# Table of band gaps for crystals that contain cadmium

This table lists the band gaps of 11 crystals that contain cadmium, calculated with rSCAN in GPAW. All geometries were relaxed with PBEsol first, and the values here were calculated on those. The mean atomic mass isn't a calculated result. It follows directly from the formula.

| crystal | structure | band gap (eV) | mean atomic mass (u) |
|---|---|---|---|
| MgZnCdO3 | P3m1 | 1.7 | 41.68 |
| ZnCdSiGeO6 | R3 | 3.1 | 37.45 |
| Cd6SeS5 | P3m1 | 1.2 | 76.14 |
| CaCdAsBr | P-6m2 | 0.2 | 76.83 |
| MgZnCd2S4 | P3m1 | 2.2 | 55.34 |
| LaCdCuPd | F-43m | 0.0 | 105.32 |
| Ca2Mg2CdO5 | Immm | 2.8 | 32.12 |
| LiCd | Fd-3m | 0.0 | 59.67 |
| CdGeB2C | Pmn2_1 | 0.0 | 43.73 |
| LaCdCuAu | F-43m | 0.0 | 127.96 |
| CdSe | zinc blende | 1.0 | 95.69 |

- There is a general tendency here: the band gap is mostly smaller where the mean atomic mass is higher.
- Compare CdSe with CdGeB2C. Although the mean atomic mass of CdSe is higher (95.69 u against 43.73 u), its band gap is larger, at 1.0 eV against 0.0 eV.
- The mean band gap is 2.5 eV across the 3 crystals that contain oxygen, compared with 0.6 eV across the others.